Calculated values (GLLB-SC, GPAW) of the band gaps are listed for 16 crystals of two elements. Structures: relaxed with r2SCAN before these calculations. The mean atomic mass follows directly from the formula and was not calculated.

```
crystal     structure  band gap (eV)  mean atomic mass (u)
TlS            I4/mcm           1.31                118.22
CsI         CsCl type           6.99                129.91
FeSi            P2_13           0.38                 41.97
SiC                Cm           1.44                 20.05
Rb2O     antifluorite           5.08                 62.31
In2O3            R-3c           2.95                 55.53
SiGe            P-6m2           0.64                 50.36
AsF3            Fm-3m           5.13                 32.98
HfO2             Pbcn           7.94                 70.16
Si3N4           Fd-3m           5.90                 20.04
MgTe        NiAs type           2.36                 75.95
SiGe       I2_12_12_1           0.74                 50.36
CsCl        rock salt           9.36                 84.18
WO3            P4/ncc           2.86                 57.96
TeO3             R-3c           3.09                 43.90
MgO2             Pa-3           6.74                 18.77
```

Range of the band gap: from 0.38 eV for FeSi to 9.36 eV for CsCl. There is no clear relation between the band gap and the mean atomic mass of these crystals. The 5 crystals that contain silicon have a mean band gap of 1.82 eV, the others one of 4.89 eV.